The volume per atom, formation energy and band gap in the following table were computed in the unnamed plane-wave code with r2SCAN+D3(BJ)-ATM, for 12 crystals of space group R3m. The mean atomic mass in the table is not a result of the calculations. It follows directly from the formula.

| crystal | mean atomic mass (u) | volume per atom (Å³) | formation energy (eV/atom) | band gap (eV) |
|---|---|---|---|---|
| KLiNb2O6 | 33 | 12.66 | −2.749 | 2.991 |
| Zn3CdSiSnO8 | 42 | 11.13 | −1.816 | 1.786 |
| MoS2 | 53 | 18.11 | −1.063 | 1.039 |
| WS2 | 83 | 18.20 | −0.997 | 1.202 |
| WSe2 | 114 | 20.87 | −0.619 | 1.208 |
| Al2GaIn2P5 | 51 | 22.26 | −0.509 | 1.542 |
| MoTeSe | 101 | 23.09 | −0.505 | 0.862 |
| Al2InBP4 | 38 | 19.41 | −0.311 | 0.531 |
| Al3InBAs5 | 58 | 21.95 | −0.284 | 0.000 |
| TiSiC2 | 25 | 11.62 | −0.236 | 1.554 |
| Al2InBAs4 | 60 | 21.76 | −0.205 | 0.000 |
| Al2InBSb4 | 83 | 27.72 | 0.084 | 0.000 |

Of all the crystals here, Al2InBSb4 has the highest formation energy (0.084 eV/atom), while KLiNb2O6 has the lowest (−2.749 eV/atom). There is a general tendency for the formation energy to fall as the band gap rises, though not in every case. This does not hold for TiSiC2 and MoS2. Although TiSiC2 has a larger band gap, 1.554 eV against 1.039 eV, its formation energy of −0.236 eV/atom is higher than the −1.063 eV/atom of MoS2. The same happens with Al2GaIn2P5 and WS2. Although Al2GaIn2P5 has a larger band gap than WS2 (1.542 eV versus 1.202 eV), it has a formation energy of −0.509 eV/atom, which is higher than the −0.997 eV/atom found for WS2. The formation energy rises steadily along the series Al2InBP4 −0.311 eV/atom, Al2InBAs4 −0.205 eV/atom, Al2InBSb4 0.084 eV/atom, in which one element descends its group of the periodic table. On average, the formation energy is −0.245 eV/atom for the 5 crystals that contain indium and −1.141 eV/atom for the remaining ones.